For 15 crystals of space group Cm, the density and volume per atom were calculated with PBE+D3(BJ) using GPAW and are given below. The mean atomic mass listed in the table is obtained from the formula alone.

```
crystal     mean atomic mass (u)  density (g/cm³)  volume per atom (Å³)
Zr2TeSe3                   91.16              6.0                  25.3
Sb3AsTe5Se                115.72              6.6                  29.1
Nb2Br5Cl3                  69.17              4.3                  27.0
ZrHf2TeSe5                107.85              7.1                  25.1
NbWO4                      56.79              7.9                  11.9
Zr2HfTeSe5                 98.15              6.5                  25.0
MoSnS4                     57.15              4.9                  19.5
In6Se5S                    92.99              5.4                  28.5
Sn2Se3S                    84.40              5.7                  24.7
TiPdMoS6                   49.18              4.7                  17.5
GaCuI3Br                   98.98              5.6                  29.5
HfNbSn2S8                  63.77              4.9                  21.7
BiSb3Te5Se                129.12              6.9                  30.9
In2TeSe                   109.05              5.7                  32.0
Ta2Nb2Se7S                 94.38              7.4                  21.1
```

Crystals with a larger volume per atom tend to have a higher mean atomic mass as well. An exception is formed by Nb2Br5Cl3 and Ta2Nb2Se7S: Nb2Br5Cl3 has the larger volume per atom (27.0 Å³ against 21.1 Å³), yet its mean atomic mass is lower (69.17 u against 94.38 u). A further exception is formed by In6Se5S and ZrHf2TeSe5: In6Se5S has the larger volume per atom of the two (28.5 Å³ against 25.1 Å³), yet its mean atomic mass is lower than that of ZrHf2TeSe5 (92.99 u against 107.85 u). Values of volume per atom extend from 11.9 Å³, calculated for NbWO4, up to 32.0 Å³, calculated for In2TeSe. It cannot be concluded from these calculations that all of the crystals can be made. Some exist only on paper.